Computed gap between filled and empty levels and maximum atomic spin moment for point defects in crystals that contain tellurium

This section records the gap between filled and empty levels and maximum atomic spin moment calculated for 8 point defects in crystals that contain tellurium. All values came from HSE06 calculations carried out in VASP 6.6.1. Before these calculations, the structures had been relaxed using PBE.

| crystal | crystal structure | defect | gap between filled and empty levels (eV) | max. spin moment of an atom (μB) |
|---|---|---|---|---|
| CsCaYTe3 | Cmcm | Bi-doped, cell of 36 atoms | 0.872 | 0.51 |
| Cd5HgTe4Se2 | P3m1 | Bi-doped, cell of 36 atoms | 0.309 | 0.28 |
| MoTe2 | – | 12.5% As, sheet | 0.449 | 0.26 |
| GeSb2Te2Se2 | – | Bi-doped, sheet, cell of 28 atoms | 0.046 | 0.20 |
| NaTeH6O6F | R3 | H interstitial, cell of 31 atoms | 1.476 | 0.20 |
| TlBiTe2 | R-3m | Zn-doped, cell of 28 atoms | 0.000 | 0.19 |
| ZnCdTeSe | Pmm2 | As-doped, cell of 32 atoms | 0.098 | 0.06 |
| MgTe | wurtzite | I-doped, −0.5% biaxial strain in the (0001) plane, cell of 36 atoms | 0.000 | 0.01 |

The maximum atomic spin moment and the gap between filled and empty levels generally rose together: a larger maximum atomic spin moment mostly went with a larger gap between filled and empty levels. This tendency did not hold for Bi-doped Cd5HgTe4Se2 and the H interstitial in NaTeH6O6F. Although Bi-doped Cd5HgTe4Se2 had the larger maximum atomic spin moment (0.28 μB against 0.20 μB), its gap between filled and empty levels of 0.309 eV was smaller than the 1.476 eV of the H interstitial in NaTeH6O6F. Of the crystals in the table, Bi-doped CsCaYTe3 had the largest maximum atomic spin moment, at 0.51 μB, and I-doped MgTe the smallest, at 0.01 μB.